Computed formation energy, minimum optical phonon frequency and maximum zone-centre phonon frequency without LO shift for crystals that contain hafnium

For 6 crystals that contain hafnium I have computed the formation energy, minimum optical phonon frequency and maximum zone-centre phonon frequency without LO shift with MACE-MPA-0+D3(BJ), using MACE 0.3.16. The results are collected in the table below.

```
crystal             formation energy (eV/atom)  min. optical phonon at Γ (cm⁻¹)  max. phonon at Γ, no LO shift (cm⁻¹)
HfS2 (CdI2 type)                       -1.7022                            174.2                                 333.6
Hf3GeO8 (Cmmm)                         -3.2389                             79.6                                 778.0
Hf3PtSe5S3 (P3m1)                      -1.2588                             13.1                                 309.9
Sr3ZrHfO7 (I4mm)                       -3.4386                            -32.9                                 743.1
BaSr2Hf3O9 (P-3m1)                     -3.6151                           -122.2                                 810.9
BaSrHf2O6 (R3m)                        -3.6147                           -126.6                                 815.1
```

No crystal in the table exceeds Hf3PtSe5S3 in formation energy (-1.2588 eV/atom), and none falls below BaSr2Hf3O9 (-3.6151 eV/atom). By and large, maximum zone-centre phonon frequency without LO shift and formation energy run against each other in this table.

I note an exception in Hf3GeO8 and Sr3ZrHfO7. Although Hf3GeO8 has a higher maximum zone-centre phonon frequency without LO shift (778.0 cm⁻¹) than Sr3ZrHfO7 (743.1 cm⁻¹), its formation energy of -3.2389 eV/atom is higher than the -3.4386 eV/atom found for Sr3ZrHfO7. Among the crystals that contain strontium, of which there are 3, the formation energy averages -3.5561 eV/atom, while among the rest it averages -2.0666 eV/atom. Readers of the table should take each negative phonon frequency as an imaginary frequency. A structure with one of these is not stable in the form shown.